Below are 11 crystals of space group P6/mmm with their formation energy, density of states near the Fermi level and density, calculated with SCAN using VASP.

| crystal | formation energy (eV/atom) | DOS within 0.2 eV of the Fermi level (states/eV per atom) | density (g/cm³) |
|---|---|---|---|
| HfSi2 | −0.0748 | 0.5 | 8.171 |
| SrGa2Ag3 | −0.2696 | 0.5 | 7.449 |
| ScP2 | −0.5051 | 0.4 | 3.525 |
| CaCu5 | −0.1281 | 0.4 | 6.823 |
| SrGa2Au3 | −0.5917 | 0.4 | 11.327 |
| ScC2 | 0.3993 | 0.3 | 4.533 |
| CdCu5 | 0.0818 | 0.3 | 8.825 |
| LiCu5 | 0.0392 | 0.3 | 6.848 |
| TiB2 | −1.0987 | 0.1 | 4.525 |
| ZrB2 | −1.0493 | 0.1 | 6.101 |
| HfB2 | −1.0494 | 0.1 | 11.375 |

Sorting by density of states near the Fermi level leaves the density scattered without a visible pattern. Here is a series in which a single element moves down its group: TiB2 4.525 g/cm³, ZrB2 6.101 g/cm³, HfB2 11.375 g/cm³. The density goes up at every step.